# Work function and surface energy of films that contain titanium

Below are the work function and surface energy for 7 films that contain titanium. All values were calculated with PBEsol using Quantum ESPRESSO.

```
crystal         crystal structure    film  work function (eV)  surface energy (J/m²)
TiMoN2(11-20)               P-6m2   8.6 Å                 4.1                  2.366
TiPdSi2(010)               P2_1/m   7.0 Å                 4.6                  1.590
TiNiSi2(100)                 Pmmn   3.8 Å                 4.7                  1.612
Ti2VCN2(11-20)               P3m1   8.9 Å                 3.6                  2.997
Ti2CO2(100)                 I-4m2   4.9 Å                 4.4                  1.327
TiCu2AgW(110)                I4mm   5.7 Å                 4.3                  2.166
TiNbN2(10-10)               P-3m1  10.1 Å                 4.1                  2.034
```

The work function ranges from 3.6 eV for Ti2VCN2(11-20) to 4.7 eV for TiNiSi2(100). A larger work function mostly goes with a lower surface energy in this table. The tendency does not hold for TiNiSi2(100) and Ti2CO2(100): TiNiSi2(100) has the larger work function, 4.7 eV against 4.4 eV, but a higher surface energy, 1.612 J/m² against 1.327 J/m².